# Films that contain cobalt: work function and maximum atomic spin moment

Here are work function and maximum atomic spin moment for 7 films that contain cobalt. Every value was calculated with PW91, using GPAW. For the structures themselves, a prior relaxation with PBEsol was used.

| crystal | crystal structure | film | work function (eV) | max. spin moment of an atom (μB) |
|---|---|---|---|---|
| FeCo(010) | Cmmm | 10.0 Å | 4.2 | 2.70 |
| Co2CuAg(010) | Cm | 7.7 Å | 4.3 | 1.79 |
| CoCu(11-20) | WC type | 7.4 Å | 4.5 | 1.78 |
| FeCoB(110) | Fmmm | 7.1 Å | 4.5 | 2.63 |
| FeCoB2(010) | Pmc2_1 | 3.9 Å | 4.5 | 2.25 |
| Al2CoCu(110) | P4/mmm | 6.0 Å | 4.7 | 0.23 |
| CoIrRu(0001) | – | 13 Å, Co at the surface | 4.9 | 1.77 |

Of all entries, FeCo(010) shows the largest maximum atomic spin moment, 2.70 μB, and Al2CoCu(110) the smallest, 0.23 μB. Crystals with a larger work function mostly have a smaller maximum atomic spin moment, though not in every case. Compare FeCoB(110) with Co2CuAg(010): FeCoB(110) has the larger work function, 4.5 eV against 4.3 eV, while its maximum atomic spin moment of 2.63 μB is larger than the 1.79 μB of Co2CuAg(010). If you take the 3 crystals that contain iron, their maximum atomic spin moment averages 2.53 μB, while the rest come to 1.39 μB.